### Table of longitudinal speed of sound, elastic constant C44, volume per atom and Young's modulus for crystals that contain cobalt

For each of the 14 crystals that contain cobalt below, the longitudinal speed of sound, elastic constant C44, volume per atom and Young's modulus were calculated with PBEsol, using the unnamed plane-wave code.

| crystal | longitudinal speed of sound (km/s) | C44 (GPa) | volume per atom (Å³) | Young's modulus (GPa) |
|---|---|---|---|---|
| CoPb2 (I4/mcm) | 3.259 | 24.59 | 20.145 | 96.7 |
| Ti3Co4Rh (R-3m) | 5.995 | 55.50 | 12.275 | 163.7 |
| FeCoNi (P3m1) | 5.687 | 50.49 | 10.653 | 175.8 |
| Al3Co2Ag (P4/mmm) | 6.033 | 86.46 | 12.814 | 176.7 |
| AlGa4Co5 (P4/mmm) | 5.991 | 129.27 | 11.409 | 223.8 |
| NaCoO2 (R-3m) | 7.347 | 75.51 | 9.261 | 231.7 |
| Mn4Co3Pt (P4/mmm) | 5.845 | 129.12 | 11.963 | 269.2 |
| TaCo2Ag (P4/mmm) | 5.407 | 151.27 | 13.115 | 281.7 |
| Al4GaCo5 (P4/mmm) | 7.083 | 147.34 | 11.284 | 288.0 |
| Nb2Co3Mo (R-3m) | 6.488 | 97.90 | 13.345 | 291.3 |
| V6CoRh (Pm-3) | 7.097 | 95.92 | 12.632 | 297.2 |
| CoSi (P2_13) | 7.750 | 130.96 | 10.545 | 325.9 |
| NbCo6Mo (P-6m2) | 6.874 | 127.09 | 11.287 | 366.4 |
| Co3W (Cu3Au type) | 6.304 | 209.91 | 11.189 | 430.2 |

The highest Young's modulus here belongs to Co3W (430.2 GPa), and the lowest to CoPb2 (96.7 GPa). The Young's modulus and the elastic constant C44 tend to go up and down together across the table. TaCo2Ag does not follow this pattern: its elastic constant C44 is higher than that of NbCo6Mo (151.27 GPa against 127.09 GPa), yet its Young's modulus is lower (281.7 GPa against 366.4 GPa). A similar elastic constant C44 does not guarantee a similar Young's modulus: AlGa4Co5 and NbCo6Mo have an elastic constant C44 of 129.27 GPa and 127.09 GPa, but a Young's modulus of 223.8 GPa and 366.4 GPa.